The 10 point defects in crystals that contain silicon in the following table were each treated with SCAN in VASP 6.6.1, and the table shows the calculated distance to the site's neighbours and change in volume per atom.

```
crystal,crystal structure,defect,mean distance to neighbours (Å),change in volume (%)
Si3N4,Fd-3m,16.7% Fe,1.9285,1.683
SiSnC2,P3m1,25% Ga,2.0522,2.449
CoNi3Si8,Pm-3m,12.5% Al,2.3632,1.077
Zr4Co7Si6,Im-3m,"Pt-doped, cell of 34 atoms",2.5630,1.017
RuSi,P2_13,25% Fe,2.6318,-4.204
Cr3Si,Pm-3n,16.7% Nb,2.6808,7.995
Si7Ge,R-3m,"Sb-doped, cell of 32 atoms",2.7006,2.411
IrSi,P2_13,"Al-doped, cell of 32 atoms",2.7152,1.559
HfTi3Si8,Amm2,12.5% In,2.8918,5.473
CaSi2,R-3m,12.5% Sc,2.9399,-2.773
```

- Cr3Si with 16.7% Nb has the largest change in volume per atom in the table, at 7.995 %, whereas the smallest change in volume per atom belongs to RuSi with 25% Fe, at -4.204 %.
- The distance to the site's neighbours and the change in volume per atom do not appear to be related in any clear way for these crystals.
- A similar distance to the site's neighbours does not imply a similar change in volume per atom. For Cr3Si with 16.7% Nb and Sb-doped Si7Ge the distances to the site's neighbours are 2.6808 Å and 2.7006 Å, whereas the changes in volume per atom are 7.995 % and 2.411 %.